Worked example: band gap and volume per atom of crystals that contain lead

Below you will find 11 crystals that contain lead, together with their band gap and volume per atom. These numbers were calculated using the unnamed plane-wave code and r2SCAN+rVV10.

| crystal | structure | band gap (eV) | volume per atom (Å³) |
|---|---|---|---|
| LuPbAsI2 | P-6m2 | 1.1 | 43.594 |
| ScTaPb2O6 | Amm2 | 3.3 | 13.632 |
| PbO | Pbcm | 2.4 | 19.213 |
| PbZrO3 | Imma | 2.5 | 14.027 |
| K2SnPbI6 | P4/mmm | 0.8 | 48.041 |
| HfSnPb2O6 | P4/mmm | 3.0 | 13.709 |
| Nb6PbO16 | Amm2 | 2.1 | 12.904 |
| AgPbBrO | P4/nmm | 0.7 | 26.420 |
| CaZr2PbO6 | Pmm2 | 3.7 | 14.235 |
| SnPbSeS | Pmc2_1 | 0.8 | 26.465 |
| Pb3O4 | Pbam | 1.3 | 16.477 |

As a rule, crystals with a larger band gap have a smaller volume per atom, though there are exceptions. Not every pair follows this. The volume per atom of CaZr2PbO6 (14.235 Å³) is larger than that of Nb6PbO16 (12.904 Å³), even though CaZr2PbO6 has a larger band gap, 3.7 eV against 2.1 eV. Of the crystals in the table, K2SnPbI6 has the largest volume per atom, at 48.041 Å³, and Nb6PbO16 has the smallest, at 12.904 Å³. A calculation like this says nothing about whether all of these crystals can be made. Some exist only on paper.